# Effective electron mass and band gap of crystals that contain oxygen

Calculations with PBE in SIESTA 5.4.2 provided the effective electron mass and band gap of the 8 crystals that contain oxygen in the table. Prior to these calculations, the crystal structures were relaxed with PBEsol.

```
crystal          electron mass (mₑ)  band gap (eV)
AlAgW2O8 (C2/c)                 2.4          1.763
In3BiO6 (R3)                    0.8          1.798
Ba3Ti2O7 (Fmm2)                 0.8          2.133
Hf3SiO8 (C2/m)                  0.7          2.688
NbAlO4 (C2/m)                   1.3          3.500
HfGeO4 (P2_1/m)                 0.7          4.041
Ba2SiO4 (Pnma)                  0.7          4.980
AlHO2 (Pa-3)                    0.4          5.476
```

- With some exceptions, the crystals with a larger band gap are those with a smaller effective electron mass.
- An exception is NbAlO4: its band gap is larger than that of In3BiO6 (3.500 eV against 1.798 eV), yet its effective electron mass is larger (1.3 mₑ against 0.8 mₑ).
- AlHO2 has the largest band gap of all entries, 5.476 eV, while AlAgW2O8 has the smallest band gap, 1.763 eV.
- For AlAgW2O8 and In3BiO6, the band gap differs only slightly (1.763 eV against 1.798 eV), whereas the effective electron mass differs considerably (2.4 mₑ against 0.8 mₑ).